## Crystals of two elements and their density and density of states near the Fermi level

The density and density of states near the Fermi level shown here for 8 crystals of two elements were not measured but calculated, with LDA as implemented in GPAW 26.7.0. The mean atomic mass given in the table was not a result of the calculations but followed directly from the chemical formula.

```
crystal,density (g/cm³),mean atomic mass (u),DOS within 0.2 eV of the Fermi level (states/eV per atom)
Al5In2 (C2/m),4.6,52.08,0.4
VB2 (P6/mmm),5.3,24.19,0.4
AlMo (P4/mmm),7.0,61.47,0.7
Al5Cu (Pmmm),3.7,33.08,0.3
TaGe (I4_1md),12.3,126.79,0.8
YCu (CsCl type),6.6,76.23,0.6
GeSn2 (fluorite),6.6,103.35,0.4
CrB4 (Pnnm),4.5,19.05,0.1
```

- Crystals with a higher density generally also had a higher density of states near the Fermi level.
- A comparison of CrB4 and Al5Cu gave a contrary result: CrB4 had a higher density (4.5 g/cm³, against 3.7 g/cm³ for Al5Cu), but its density of states near the Fermi level was lower (0.1 states/eV per atom, against 0.3 states/eV per atom).
- The highest density of states near the Fermi level in the table was found for TaGe (0.8 states/eV per atom), the lowest for CrB4 (0.1 states/eV per atom).